Calculated change in volume per atom, substitution energy and distance to the site's neighbours of point defects in crystals that contain tin

The table below gives calculated change in volume per atom, substitution energy and distance to the site's neighbours for 14 point defects in crystals that contain tin, obtained with PET-OMat-S+D3(BJ) as implemented in UPET.

```
crystal	crystal structure	defect	change in volume (%)	substitution energy (eV)	mean distance to neighbours (Å)
SnSiO4	Cmmm	Bi-doped, cell of 24 atoms	3.87	3.4	2.183
TiSn2S6	P-3m1	Sb-doped, cell of 36 atoms	1.65	3.0	2.580
HfSnSeS3	P3m1	As-doped, cell of 24 atoms	-0.26	2.8	2.650
TiPtSn	half-Heusler	V-doped, cell of 24 atoms	-0.53	1.6	2.646
SnS2	Fd-3m	Re-doped, cell of 24 atoms	-0.30	1.0	2.397
Sn4SeS7	Pm	Sb-doped, cell of 24 atoms	0.13	1.0	2.655
PtSnSe2S2	P3m1	Bi-doped, cell of 36 atoms	1.32	0.8	2.713
Rb2SnBr6	Fm-3m	In-doped, cell of 36 atoms	0.04	0.7	2.696
ZrSnSeS3	P3m1	In-doped, cell of 24 atoms	-0.53	0.5	2.624
Ga4SnSb2Se	I-42m	As-doped, cell of 40 atoms	-1.15	-0.4	2.492
Sn3Se5S	P3m1	Cl-doped, cell of 36 atoms	0.29	-0.7	2.812
Si3SnC4	P3m1	Sc-doped, +1.5% biaxial strain in the (0001) plane, cell of 32 atoms	0.48	-0.8	2.139
Hf2Sn2Se5S3	Pm	Cl-doped, cell of 24 atoms	0.30	-1.4	2.747
TiSnPb2O6	P4mm	Sc-doped, cell of 40 atoms	0.33	-4.1	2.114
```

At 3.87 %, the change in volume per atom of Bi-doped SnSiO4 is the largest in the table, whereas that of As-doped Ga4SnSb2Se, at -1.15 %, is the smallest. Sorting by distance to the site's neighbours does not bring the values of change in volume per atom into any recognisable order.

Defect energies are given for neutral defects, with atoms exchanged with the pure elements.